Below are 12 crystals that contain silicon with their volume per atom, density of states near the Fermi level and density, all computed with PBE using GPAW.

| crystal | volume per atom (Å³) | DOS within 0.2 eV of the Fermi level (states/eV per atom) | density (g/cm³) |
|---|---|---|---|
| VMn2Si (Heusler) | 11.4 | 0.61 | 6.849 |
| TaWSiC (R3m) | 13.7 | 0.72 | 12.291 |
| TiNiIr2Si4 (Pm) | 14.2 | 0.56 | 8.792 |
| CoAuSi2 (Pmc2_1) | 14.4 | 0.33 | 9.011 |
| WSiGe (Fmm2) | 14.6 | 0.17 | 10.820 |
| TaNb2Si6 (C222) | 14.7 | 0.38 | 6.708 |
| Pd2Pt4Si3 (Amm2) | 14.7 | 0.23 | 13.485 |
| Ti2NbMoSi4 (Pmm2) | 15.1 | 0.53 | 5.448 |
| Hf2SiC (Pmmn) | 15.9 | 0.27 | 10.379 |
| Ta2Si (I4/mcm) | 16.3 | 0.56 | 13.266 |
| YOs2ReSi2 (Cmmm) | 16.5 | 0.72 | 11.928 |
| Pd4Si3Sn2 (Amm2) | 20.2 | 0.44 | 6.827 |

No pattern connecting density of states near the Fermi level and volume per atom emerges from this table.